Calculations with PBEsol, carried out in VASP, provided the effective hole mass and mean nearest-neighbour distance of the 15 crystals of space group P1 given in the table.

<table>
<tr><th>crystal</th><th>hole mass (mₑ)</th><th>mean nearest-neighbour distance (Å)</th></tr>
<tr><td>Mg3ZnHg2Se6</td><td>0.27</td><td>2.5278</td></tr>
<tr><td>Al2GaInSbAs3</td><td>0.12</td><td>2.5030</td></tr>
<tr><td>AlGa2In2As5</td><td>0.07</td><td>2.4904</td></tr>
<tr><td>Li6Sb2Se3S3</td><td>1.12</td><td>2.4886</td></tr>
<tr><td>Ga5InAs5P</td><td>0.07</td><td>2.4317</td></tr>
<tr><td>Al5SbAs2P2</td><td>0.41</td><td>2.4188</td></tr>
<tr><td>Ga6In2SbAsP6</td><td>0.13</td><td>2.3938</td></tr>
<tr><td>AlGa6InAs4P4</td><td>0.14</td><td>2.3902</td></tr>
<tr><td>Al6Ga4In2As3P9</td><td>0.23</td><td>2.3852</td></tr>
<tr><td>Ga3InS6</td><td>0.76</td><td>2.2755</td></tr>
<tr><td>ZrHf3O8</td><td>1.91</td><td>2.0568</td></tr>
<tr><td>Li4C2S5O</td><td>1.77</td><td>1.7871</td></tr>
<tr><td>Hf3Si6Ge3N16</td><td>2.25</td><td>1.7723</td></tr>
<tr><td>Na2Ga2Si3GeO12</td><td>3.23</td><td>1.7491</td></tr>
<tr><td>TeH2O3</td><td>2.40</td><td>1.2513</td></tr>
</table>

The effective hole masses and mean nearest-neighbour distances in the table are broadly anticorrelated: crystals with a larger effective hole mass mostly show a smaller mean nearest-neighbour distance. This trend is not followed by Mg3ZnHg2Se6 and Ga5InAs5P. For Mg3ZnHg2Se6, the effective hole mass is 0.27 mₑ and the mean nearest-neighbour distance is 2.5278 Å, while for Ga5InAs5P they are 0.07 mₑ and 2.4317 Å. Thus the effective hole mass of Mg3ZnHg2Se6 is larger, but its mean nearest-neighbour distance is larger. The largest mean nearest-neighbour distance in the table is found for Mg3ZnHg2Se6, at 2.5278 Å, and the smallest for TeH2O3, at 1.2513 Å.